The table lists the mean nearest-neighbour distance and surface energy of 14 films with (100) faces, calculated with rigid-ion Morse in LAMMPS.

| crystal | crystal structure | film | mean nearest-neighbour distance (Å) | surface energy (J/m²) |
|---|---|---|---|---|
| GdScO3(100) | Pnma | 11.5 Å | 2.12 | 1.4 |
| Ca2SnO4(100) | Pbam | 8.6 Å | 2.11 | 1.7 |
| Mg5ZnO6(100) | C2/m | 12.8 Å | 2.11 | 1.1 |
| ZrO2(100) | P4_2/mnm | 9.8 Å | 2.07 | 2.5 |
| Mg3Zn2O5(100) | C2/m | 17.1 Å | 2.03 | 2.8 |
| SnO2(100) | I4/m | 5.4 Å | 1.99 | 1.3 |
| Mg4ZnO5(100) | C2/m | 8.6 Å | 1.99 | 2.9 |
| ZrTiO4(100) | C2/m | 18.2 Å | 1.92 | 1.3 |
| ZrGeO4(100) | Cmmm | 9.9 Å | 1.91 | 2.3 |
| MgZn2O3(100) | C2 | 4.8 Å | 1.91 | 1.3 |
| GeSnO4(100) | Pmn2_1 | 7.7 Å | 1.86 | 2.4 |
| GeO2(100) | rutile | 13.3 Å | 1.84 | 2.1 |
| TiO2(100) | C2/m | 11.7 Å | 1.83 | 1.3 |
| SiGeO4(100) | Pmn2_1 | 4.2 Å | 1.66 | 2.7 |

The surface energy ranges from 1.1 J/m² for Mg5ZnO6(100) to 2.9 J/m² for Mg4ZnO5(100). The data show no systematic dependence of surface energy on mean nearest-neighbour distance. For the 4 members that contain germanium, the mean surface energy is 2.4 J/m². For all other members it is 1.8 J/m². The mean nearest-neighbour distance of GeO2(100), 1.84 Å, is close to that of TiO2(100), 1.83 Å. Their surface energy differs markedly, 2.1 J/m² against 1.3 J/m².